Listed here are 11 crystals of space group P2/m that contain selenium with their maximum zone-centre phonon frequency without LO shift, lattice parameter b and minimum optical phonon frequency. The values come from calculations with PET-OMat-S+D3(BJ), run in UPET 0.3.1.

| crystal | max. phonon at Γ, no LO shift (cm⁻¹) | b (Å) | min. optical phonon at Γ (cm⁻¹) |
|---|---|---|---|
| HfSeS | 313.6 | 3.66 | 61 |
| HfSnSe2S2 | 307.2 | 3.70 | 45 |
| HfPtSe4 | 224.5 | 3.74 | -59 |
| MgGaSe2I | 294.4 | 3.76 | 44 |
| Ga4TeSe2S | 306.2 | 3.82 | 16 |
| MgScSe2I | 291.0 | 3.86 | -104 |
| MgInSe2I | 302.8 | 3.95 | 38 |
| BiSbTeSe2 | 174.9 | 4.20 | 37 |
| Sb4Te5Se | 171.8 | 4.24 | 44 |
| BiSbTe2Se | 166.6 | 4.28 | 44 |
| Bi2Sb2Te5Se | 160.3 | 4.31 | 42 |

In most cases, a crystal whose lattice parameter b is larger has a lower maximum zone-centre phonon frequency without LO shift. Against the trend, MgInSe2I combines a larger lattice parameter b than HfPtSe4 (3.95 Å versus 3.74 Å) with a higher maximum zone-centre phonon frequency without LO shift (302.8 cm⁻¹ versus 224.5 cm⁻¹).

Of the crystals listed, Bi2Sb2Te5Se has the largest lattice parameter b, 4.31 Å, and HfSeS the smallest, 3.66 Å. Close in lattice parameter b at 3.74 Å and 3.76 Å, HfPtSe4 and MgGaSe2I stand well apart in maximum zone-centre phonon frequency without LO shift, at 224.5 cm⁻¹ and 294.4 cm⁻¹. A mean lattice parameter b of 4.26 Å holds for the 4 crystals that contain antimony. For the remaining crystals it is 3.78 Å.

In the phonon table, a negative frequency denotes an imaginary mode. Such a mode shows that the structure is not stable in this form.